For each of 9 crystals of space group Pm, the table gives the band gap and effective electron mass as calculated with PBE in CP2K. Before these calculations, the crystal structures were relaxed with PBEsol.

| crystal | band gap (eV) | electron mass (mₑ) |
|---|---|---|
| Zr3Si3N8 | 1.90 | 0.9 |
| Sc3BN4 | 0.75 | 0.9 |
| ZrHfSn2O8 | 2.65 | 0.6 |
| La2LuAlO6 | 3.38 | 0.6 |
| KAgH2O2 | 1.15 | 0.5 |
| Si3Ge2SnN8 | 2.63 | 0.4 |
| Ge2SiN4 | 3.03 | 0.4 |
| YAlIn2N4 | 0.77 | 0.2 |
| Ga3AlAs4 | 0.72 | 0.1 |

The largest band gap in the table belongs to La2LuAlO6, at 3.38 eV, and the smallest to Ga3AlAs4, at 0.72 eV. No clear pattern links the effective electron mass to the band gap in these data. The mean band gap is 2.52 eV for the 3 crystals that contain silicon and 1.57 eV for the remainder. Whether every crystal listed here can actually be made is not established by these calculations. Some are known only on paper.